In this round I calculated formation energy and Debye temperature for 11 crystals of four elements using SevenNet with SevenNet-0, and I list the values here. The mean atomic mass column is taken from the formulas and not from any of the runs.

| crystal | structure | mean atomic mass (u) | formation energy (eV/atom) | elastic Debye temperature (K) |
|---|---|---|---|---|
| ScGeSbTe4 | Cccm | 107.11 | -0.420 | 198 |
| Ti4Ga2FeCo5 | Amm2 | 56.79 | -0.449 | 350 |
| ZnCd2HgS4 | P3m1 | 77.38 | -0.529 | 202 |
| NaBiSeS | Pmn2_1 | 85.75 | -0.615 | 168 |
| Al4AgRhRu2 | R-3m | 65.11 | -0.639 | 326 |
| Ti2INF2 | Pmmm | 45.77 | -2.037 | 423 |
| Nb2GaInO8 | P2 | 41.53 | -2.230 | 446 |
| Ti2GaCuO6 | R3 | 32.50 | -2.287 | 486 |
| ZrHfS2O2 | Cmmm | 60.97 | -2.375 | 376 |
| Ba2ScBiO6 | P4/mmm | 62.46 | -2.416 | 422 |
| ScAl2RuO6 | R3 | 29.60 | -2.524 | 587 |

On the whole, a lower mean atomic mass is mostly found in the crystals whose Debye temperature is higher. I note an exception in Ba2ScBiO6 compared with Ti4Ga2FeCo5: its Debye temperature is higher (422 K versus 350 K), while its mean atomic mass is higher (62.46 u versus 56.79 u). Among the crystals that contain oxygen, 5 in all, the Debye temperature averages 463 K, against 278 K for the others. Among these results, NaBiSeS has the lowest Debye temperature (168 K) and ScAl2RuO6 the highest Debye temperature (587 K).